This table holds mean nearest-neighbour distance, ionisation energy and band gap for 11 films that contain zinc. The calculations used r2SCAN as implemented in GPAW 26.7.0.

| crystal | crystal structure | film | mean nearest-neighbour distance (Å) | ionisation energy (eV) | band gap (eV) |
|---|---|---|---|---|---|
| ZnCdTe2(11-20) | P3m1 | 6.6 Å | 2.6439 | 5.71 | 2.3 |
| ZnCd2TeSe2(11-20) | P3m1 | 8.8 Å | 2.5385 | 5.80 | 1.8 |
| Zn2TeSe(11-20) | P3m1 | 4.2 Å | 2.4186 | 6.03 | 3.2 |
| ZnCdSeS(010) | Pmc2_1 | 14.1 Å | 2.4123 | 5.87 | 1.9 |
| ZnSe(10-10) | wurtzite | 6.9 Å | 2.3700 | 5.93 | 2.4 |
| ZnSiAsP(010) | Cc | 11.6 Å | 2.3001 | 5.58 | 1.0 |
| ZnGa2S4(101) | I-42m | 9.3 Å | 2.2322 | 6.60 | 2.5 |
| ZnS(001) | P4_2/mnm | 3.8 Å | 2.1943 | 6.72 | 3.7 |
| CaZnF4(001) | I4_1/a | 5.5 Å | 1.9623 | 8.43 | 5.8 |
| ZnO(110) | zinc blende | 9.7 Å | 1.9189 | 6.07 | 1.5 |
| ZnF2(001) | rutile | 4.7 Å | 1.8725 | 8.03 | 4.6 |

The mean nearest-neighbour distance and the ionisation energy mostly run against each other: a larger mean nearest-neighbour distance usually means a lower ionisation energy. The trend fails for Zn2TeSe(11-20) and ZnSiAsP(010). Zn2TeSe(11-20) has the larger mean nearest-neighbour distance of the two, 2.4186 Å against 2.3001 Å. Still, its ionisation energy is higher, at 6.03 eV against 5.58 eV. In mean nearest-neighbour distance, ZnF2(001) sits at the bottom with 1.8725 Å. ZnCdTe2(11-20) sits at the top with 2.6439 Å.